# Computed transverse speed of sound, Poisson's ratio and mean nearest-neighbour distance for crystals of space group Pnma

The transverse speed of sound, Poisson's ratio and mean nearest-neighbour distance of 8 crystals of space group Pnma were computed at the PET-OMAD-S level with UPET 0.3.1. The table below gives the results.

\begin{tabular}{lrrr}
\hline
crystal & transverse speed of sound (km/s) & Poisson's ratio & mean nearest-neighbour distance (Å) \\
\hline
GaIr & 2.07 & 0.354 & 2.535 \\
TiCu & 2.64 & 0.340 & 2.541 \\
PdGe & 2.20 & 0.348 & 2.486 \\
Ta2C3 & 3.83 & 0.202 & 1.827 \\
TlAgTe & 1.05 & 0.391 & 2.940 \\
LuScS3 & 2.51 & 0.298 & 2.554 \\
CaH2 & 3.95 & 0.227 & 2.268 \\
TaPtSi & 2.15 & 0.354 & 2.464 \\
\hline
\end{tabular}

Crystals with a higher Poisson's ratio mostly had a lower transverse speed of sound. Against this, TiCu had a higher Poisson's ratio than LuScS3 (0.340 and 0.298), while its transverse speed of sound was higher (2.64 km/s and 2.51 km/s). The highest transverse speed of sound in the table belonged to CaH2 (3.95 km/s), the lowest to TlAgTe (1.05 km/s).